Table: mean nearest-neighbour distance and bulk modulus for crystals of space group Imm2

Each row of the table is one of 13 crystals of space group Imm2. The mean nearest-neighbour distance and bulk modulus are given for each. The calculations used SevenNet-l3i5 and were run in SevenNet.

```
crystal     mean nearest-neighbour distance (Å)  bulk modulus (GPa)
Al5Sb2As2P                                 2.50                60.5
Zn2CuO3                                    1.98               123.6
KAlRu2O6                                   1.95               188.4
TiCoNiSi6                                  2.37               136.1
AlGa2N3                                    1.92               177.4
KRu2BiO6                                   2.09               153.1
Mg5TeSe2S2                                 2.54                44.8
TiNbVN3                                    2.08               318.8
SiGe9                                      2.46                65.5
SiGeSnPbO8                                 1.88               178.2
YNbO4                                      1.97                94.7
Mg2Hg3S5                                   2.51                46.6
CdHg4Te5                                   2.88                33.7
```

For CdHg4Te5 the mean nearest-neighbour distance is 2.88 Å. No crystal in the table goes above that. For SiGeSnPbO8 it is 1.88 Å, and none goes below. The mean nearest-neighbour distance and the bulk modulus tend to move in opposite directions in this table. A crystal with a larger mean nearest-neighbour distance will most often have a lower bulk modulus. A few may break the pattern. Here is a case that breaks the rule. KRu2BiO6 has a mean nearest-neighbour distance of 2.09 Å, YNbO4 one of 1.97 Å. So the mean nearest-neighbour distance is larger for KRu2BiO6. Its bulk modulus is 153.1 GPa, though, and that is higher than 94.7 GPa for YNbO4. Another exception is TiNbVN3 compared with AlGa2N3. The mean nearest-neighbour distance of TiNbVN3 is larger (2.08 Å vs. 1.92 Å). Its bulk modulus, however, is higher (318.8 GPa vs. 177.4 GPa). Compare KRu2BiO6 and TiNbVN3. Their mean nearest-neighbour distance is nearly the same: 2.09 Å and 2.08 Å. Their bulk modulus is clearly not: 153.1 GPa and 318.8 GPa.